Results for crystals that contain tellurium: band gaps

Listed below are the band gaps of 7 crystals that contain tellurium. The numbers come from calculations with PBEsol+SOC as the method and VASP as the code. Structural relaxation was not part of these runs. It had been done before, with PBEsol. Unlike the other columns, the mean atomic mass needs no calculation. It is fixed by the chemical formula.

```
crystal           mean atomic mass (u)  band gap (eV)
InTe3 (R3m)                     124.40           0.00
In2Te5 (I4/m)                   123.95           0.74
GaInCdTe4 (I-4)                 115.34           0.64
CaGaInTe4 (I-4)                 105.00           0.58
GaTe (rock salt)                 98.66           0.00
AlTe (rock salt)                 77.29           0.00
SrMnTeO6 (P312)                  40.68           1.10
```

For this set of crystals, knowing the band gap says little about the mean atomic mass.